# Films that contain oxygen: electron affinity and minimum direct gap

Here we look at 8 films that contain oxygen. For each one, the table gives the electron affinity and minimum direct gap, calculated with PBE+D3(BJ) using CP2K. The crystal structures themselves come from an earlier relaxation with PBE, a separate method.

| crystal | crystal structure | film | electron affinity (eV) | minimum direct gap (eV) |
|---|---|---|---|---|
| MgSiO3(001) | C2/m | 16.7 Å | 3.608 | 2.533 |
| SiO2(010) | Cc | 13.2 Å | 5.061 | 1.492 |
| CsLiTeO4(100) | I-4 | 9.1 Å | 4.043 | 2.673 |
| MgZn2O3(11-20) | P3m1 | 6.5 Å | 3.988 | 1.804 |
| Mg2ZnO3(100) | C2/m | 12.8 Å | 2.909 | 2.482 |
| Na2Ag2TeO(100) | Cmm2 | 16.3 Å | 2.667 | 1.581 |
| MgZnO2(11-20) | P3m1 | 8.2 Å | 3.630 | 2.105 |
| NaSbO3(10-11) | R-3 | 4.5 Å | 4.106 | 2.333 |

In this table, the minimum direct gap and the electron affinity are not related in any clear way.